# Calculated shear modulus, Poisson's ratio and Debye temperature of crystals of space group Amm2

Each row of the table corresponds to one of 12 crystals of space group Amm2 and gives its shear modulus, Poisson's ratio and Debye temperature. The values were calculated with PBEsol using the unnamed code.

```
crystal      shear modulus (GPa)  Poisson's ratio  elastic Debye temperature (K)
Mo2SiGe3                     157            0.175                          582.5
SrZrSi2                       43            0.214                          365.4
Ti3Nb3Si4                    115            0.236                          590.3
Ta5V3N8                      222            0.240                          652.7
Ta5Mo3N8                     189            0.280                          577.0
La2InSi                       28            0.297                          230.9
In4As3P                       27            0.298                          246.8
V3Rh5                        125            0.299                          485.0
TiAl4Mo                       58            0.308                          479.1
Ti2Pd3MoGe3                   77            0.314                          397.4
Al3Fe2Ni3                     59            0.349                          442.2
TiTaGe2                       48            0.362                          295.2
```

Among the crystals listed, the highest shear modulus belongs to Ta5V3N8 (222 GPa) and the lowest shear modulus to In4As3P (27 GPa). As a rule, though not without exceptions, the crystals whose shear modulus is higher are also those whose Debye temperature is higher. Set against Ti3Nb3Si4, Ta5Mo3N8 breaks the pattern: with 189 GPa its shear modulus is higher than the 115 GPa of Ti3Nb3Si4, but with 577.0 K its Debye temperature is lower than the 590.3 K of Ti3Nb3Si4.